Data on crystals of two elements: effective hole mass, mean nearest-neighbour distance and minimum direct gap

For 11 crystals of two elements, the effective hole mass, mean nearest-neighbour distance and minimum direct gap given here were obtained from SCAN calculations carried out with GPAW 26.7.0.

<table>
<tr><th>crystal</th><th>hole mass (mₑ)</th><th>mean nearest-neighbour distance (Å)</th><th>minimum direct gap (eV)</th></tr>
<tr><td>CsI (CsCl type)</td><td>1.0</td><td>3.985</td><td>4.57</td></tr>
<tr><td>RbI (CsCl type)</td><td>0.9</td><td>3.824</td><td>4.36</td></tr>
<tr><td>BaTe (rock salt)</td><td>0.4</td><td>3.534</td><td>2.32</td></tr>
<tr><td>PbTe (rock salt)</td><td>0.1</td><td>3.242</td><td>0.86</td></tr>
<tr><td>In2Te5 (I4/m)</td><td>0.4</td><td>2.850</td><td>1.29</td></tr>
<tr><td>CdSe (zinc blende)</td><td>0.2</td><td>2.645</td><td>0.95</td></tr>
<tr><td>MgS (rock salt)</td><td>0.5</td><td>2.599</td><td>4.66</td></tr>
<tr><td>SiSn (zinc blende)</td><td>0.1</td><td>2.598</td><td>0.95</td></tr>
<tr><td>SrF2 (fluorite)</td><td>2.3</td><td>2.504</td><td>7.61</td></tr>
<tr><td>AlAs (zinc blende)</td><td>0.3</td><td>2.457</td><td>2.54</td></tr>
<tr><td>MgO (wurtzite)</td><td>1.1</td><td>1.968</td><td>4.20</td></tr>
</table>

Within this set, knowing the mean nearest-neighbour distance of a crystal says little about its minimum direct gap. The mean nearest-neighbour distance is largest for CsI, at 3.985 Å, and smallest for MgO, at 1.968 Å. Similar mean nearest-neighbour distances, 2.599 Å for MgS and 2.598 Å for SiSn, go here with distinctly different minimum direct gaps, 4.66 eV and 0.95 eV.